Here we look at 14 point defects in crystals that contain niobium. For each one, the change in volume per atom, density of states near the Fermi level and distance to the site's neighbours were computed with PBE+D3(BJ), using GPAW, and the results are collected in the table.

| crystal | crystal structure | defect | change in volume (%) | DOS within 0.4 eV of the Fermi level (states/eV per atom) | mean distance to neighbours (Å) |
|---|---|---|---|---|---|
| ZrHfNbS6 | Cm | 16.7% P | -0.375 | 0.181 | 2.521 |
| Nb2W2Se5S3 | P3m1 | 20% Cl | -1.465 | 0.224 | 2.518 |
| NbW3S8 | Pmm2 | Te-doped, cell of 24 atoms | 3.199 | 0.251 | 2.737 |
| HfNbS4 | P-3m1 | 6.25% Bi | 2.687 | 0.353 | 2.968 |
| NbMoSe3S | P3m1 | P-doped, cell of 36 atoms | 0.043 | 0.383 | 2.436 |
| NbWSe4 | P-3m1 | Mo-doped, cell of 36 atoms | -0.028 | 0.385 | 2.544 |
| NbWTeSe3 | P3m1 | Bi-doped, cell of 24 atoms | 2.843 | 0.414 | 2.958 |
| NbSnS4 | P-3m1 | Al-doped, cell of 24 atoms | -3.645 | 0.433 | 2.414 |
| NbW3Se8 | Pmm2 | Bi-doped, cell of 24 atoms | 4.861 | 0.447 | 2.768 |
| NbS2 | R3m | 12.5% Cl | 0.791 | 0.513 | 2.554 |
| TaNbS4 | P6_3/mmc | 4.17% As | -0.532 | 0.560 | 2.598 |
| TaNbSe2S2 | P-6m2 | Sc-doped, cell of 24 atoms | 1.526 | 0.587 | 2.555 |
| Nb2Se3S | P3m1 | As-doped, cell of 24 atoms | 0.741 | 0.660 | 2.560 |
| Nb4Se5S3 | P3m1 | As-doped, cell of 36 atoms | -0.942 | 0.719 | 2.610 |

As a rough rule, crystals with a larger distance to the site's neighbours also tend to have a larger change in volume per atom. The trend breaks for As-doped Nb4Se5S3 and P-doped NbMoSe3S: As-doped Nb4Se5S3 has a larger distance to the site's neighbours (2.610 Å, against 2.436 Å for P-doped NbMoSe3S), but the change in volume per atom of As-doped Nb4Se5S3 is smaller, at -0.942 % against 0.043 %.

A second case worth looking at involves TaNbS4 with 4.17% As and NbS2 with 12.5% Cl. Here TaNbS4 with 4.17% As has the larger distance to the site's neighbours, with 2.598 Å against 2.554 Å for NbS2 with 12.5% Cl. Its change in volume per atom, however, is smaller, at -0.532 % compared with 0.791 % for NbS2 with 12.5% Cl. Splitting the table helps here. Crystals that contain sulfur, 11 in all, average 2.588 Å in distance to the site's neighbours, and the rest average 2.757 Å.